**Calculation of minimum direct gap and electron affinity for films that contain oxygen**

In the table, calculated values of the minimum direct gap and electron affinity are given for 11 films that contain oxygen. The calculations were performed with SIESTA at the PBE+D3(BJ) level. The geometries used were obtained from a preceding relaxation with PBE.

```
crystal           crystal structure    film  minimum direct gap (eV)  electron affinity (eV)
SiGeO4(100)                    P2_1   4.4 Å                     4.28                    4.02
LaLuO3(001)                    Pnma   8.7 Å                     3.34                    1.68
Ga2O3(0001)                    R-3c   6.8 Å                     2.89                    4.21
Mg3ZnO4(110)                 P4/mmm   8.5 Å                     2.89                    2.26
MgZnO2(100)                  Pmn2_1   6.6 Å                     2.35                    3.34
LaAgO2(11-20)              P6_3/mmc   5.8 Å                     2.23                    1.47
MgAlInO4(11-20)                 R3m   6.6 Å                     1.85                    3.96
K4I2O(100)                   I4/mmm   5.4 Å                     1.74                    1.00
GeO2(100)                    rutile  11.2 Å                     1.58                    6.47
AlGaCu2O4(11-20)              P-3m1   7.4 Å                     0.97                    3.88
SiGeN2O(010)                     Cm   4.5 Å                     0.60                    5.65
```

For the crystals listed, the electron affinity does not follow the minimum direct gap in any evident way. The extremes of the minimum direct gap are given by SiGeO4(100) with 4.28 eV at the upper end and by SiGeN2O(010) with 0.60 eV at the lower end.